This exercise uses calculated data for 9 single layers that contain sulfur. The table gives work function and density of states near the Fermi level, obtained with LDA in GPAW. Before these calculations, all structures had been relaxed with PBEsol.

| crystal | work function (eV) | DOS within 0.2 eV of the Fermi level (states/eV per atom) |
|---|---|---|
| NbMoS4 | 6.3 | 0.49 |
| TaMoS4 | 6.2 | 0.45 |
| NbWS4 | 6.2 | 0.46 |
| VSn2S6 | 6.1 | 0.45 |
| Ti2SeS3 | 5.8 | 0.19 |
| VSnSe2S2 | 5.8 | 0.45 |
| TaSnS4 | 5.8 | 0.42 |
| TiSeS | 5.7 | 0.24 |
| WSnSe2S2 | 5.5 | 0.32 |

A tendency appears when we sort by the work function. As the work function becomes larger, the density of states near the Fermi level mostly becomes higher. An exception to the trend: Ti2SeS3 has a larger work function than WSnSe2S2 (5.8 eV against 5.5 eV), but a lower density of states near the Fermi level (0.19 states/eV per atom against 0.32 states/eV per atom). We now average the density of states near the Fermi level over two groups. For the 4 crystals that contain selenium, the mean is 0.30 states/eV per atom. For all others it is 0.45 states/eV per atom.